Calculated shear modulus, Poisson's ratio, elastic constant C13 and density for crystals that contain zinc

For 16 crystals that contain zinc, shear modulus, Poisson's ratio, elastic constant C13 and density were computed using SevenNet-l3i5+D3(BJ) in SevenNet 0.13.0, and the results are collected below.

```json
[
  {"crystal": "ZnInTlO4 (R3m)", "shear modulus (GPa)": 35, "Poisson's ratio": 0.375, "C13 (GPa)": 93, "density (g/cm³)": 7.6},
  {"crystal": "ZnAlTlO4 (R3m)", "shear modulus (GPa)": 44, "Poisson's ratio": 0.366, "C13 (GPa)": 117, "density (g/cm³)": 7.1},
  {"crystal": "ZnHgTeSe (R3m)", "shear modulus (GPa)": 14, "Poisson's ratio": 0.370, "C13 (GPa)": 32, "density (g/cm³)": 6.8},
  {"crystal": "ZnHgSeS (R3m)", "shear modulus (GPa)": 14, "Poisson's ratio": 0.386, "C13 (GPa)": 43, "density (g/cm³)": 6.5},
  {"crystal": "ZnSnO3 (R3m)", "shear modulus (GPa)": 35, "Poisson's ratio": 0.393, "C13 (GPa)": 128, "density (g/cm³)": 6.4},
  {"crystal": "Zn3HgTe4 (P3m1)", "shear modulus (GPa)": 15, "Poisson's ratio": 0.355, "C13 (GPa)": 30, "density (g/cm³)": 6.3},
  {"crystal": "ZnPb2I6 (P3m1)", "shear modulus (GPa)": 4, "Poisson's ratio": 0.393, "C13 (GPa)": 9, "density (g/cm³)": 6.1},
  {"crystal": "ZnHgS2 (P3m1)", "shear modulus (GPa)": 18, "Poisson's ratio": 0.369, "C13 (GPa)": 46, "density (g/cm³)": 6.1},
  {"crystal": "Zn3In2Te6 (P3m1)", "shear modulus (GPa)": 10, "Poisson's ratio": 0.376, "C13 (GPa)": 24, "density (g/cm³)": 5.8},
  {"crystal": "HfZn4SiO8 (I-4)", "shear modulus (GPa)": 29, "Poisson's ratio": 0.385, "C13 (GPa)": 102, "density (g/cm³)": 5.6},
  {"crystal": "Zn2AlAgO4 (I-42m)", "shear modulus (GPa)": 27, "Poisson's ratio": 0.396, "C13 (GPa)": 110, "density (g/cm³)": 5.5},
  {"crystal": "ZnI2O6 (P3)", "shear modulus (GPa)": 20, "Poisson's ratio": 0.281, "C13 (GPa)": 24, "density (g/cm³)": 5.3},
  {"crystal": "ZnSnSe2 (R3m)", "shear modulus (GPa)": 9, "Poisson's ratio": 0.363, "C13 (GPa)": 22, "density (g/cm³)": 5.3},
  {"crystal": "Zn2Al2Se5 (P-3m1)", "shear modulus (GPa)": 17, "Poisson's ratio": 0.299, "C13 (GPa)": 17, "density (g/cm³)": 4.8},
  {"crystal": "ZnS (P6_3mc)", "shear modulus (GPa)": 29, "Poisson's ratio": 0.330, "C13 (GPa)": 48, "density (g/cm³)": 4.1},
  {"crystal": "Zn2PCl (P3m1)", "shear modulus (GPa)": 11, "Poisson's ratio": 0.356, "C13 (GPa)": 14, "density (g/cm³)": 3.6}
]
```

The elastic constant C13 mostly follows the shear modulus: the higher the one, the higher the other, with some exceptions. Compare ZnI2O6 with ZnHgSeS. The shear modulus of ZnI2O6 is 20 GPa, that of ZnHgSeS 14 GPa, and yet the elastic constant C13 of ZnI2O6 (24 GPa) is lower than that of ZnHgSeS (43 GPa). Of all entries, ZnSnO3 has the highest elastic constant C13 (128 GPa) and ZnPb2I6 the lowest (9 GPa). Mean elastic constant C13: 96 GPa for the 6 crystals that contain oxygen, 28 GPa for all others.